Calculations with r2SCAN in the unnamed plane-wave code supplied the mean nearest-neighbour distance and density of states near the Fermi level shown for the 10 crystals that contain silver in this table. Mean atomic masses are listed for reference. They follow from the formulas rather than from the calculations.

| crystal | structure | mean nearest-neighbour distance (Å) | mean atomic mass (u) | DOS within 0.2 eV of the Fermi level (states/eV per atom) |
|---|---|---|---|---|
| Ag4PbSb2 | R-3m | 2.9160 | 126.0 | 0.19 |
| AlAg7 | Fm-3m | 2.8857 | 97.8 | 0.21 |
| Ag2Au7 | P-31m | 2.8959 | 177.2 | 0.25 |
| CuAg2Sn | Pmn2_1 | 2.8274 | 99.5 | 0.26 |
| Zn2Ag | I4/mcm | 2.6003 | 79.5 | 0.27 |
| ZrAgS2 | R3m | 2.6402 | 65.8 | 0.39 |
| AgSi2 | I4/mcm | 2.5077 | 54.7 | 0.41 |
| HfAg2PbO4 | P-3m1 | 2.1130 | 83.2 | 0.42 |
| Ag3Rh | P-6m2 | 2.8070 | 106.6 | 0.62 |
| Hf3Ag | Cu3Au type | 3.0768 | 160.8 | 1.42 |

At 3.0768 Å, the mean nearest-neighbour distance of Hf3Ag is the largest listed, whereas that of HfAg2PbO4, at 2.1130 Å, is the smallest. Crystals with a higher mean atomic mass tend to have a larger mean nearest-neighbour distance as well, though the trend is not strict. Among the crystals that break the pattern are HfAg2PbO4 and ZrAgS2, where a higher mean atomic mass for HfAg2PbO4 (83.2 u against 65.8 u) goes with a smaller mean nearest-neighbour distance (2.1130 Å against 2.6402 Å).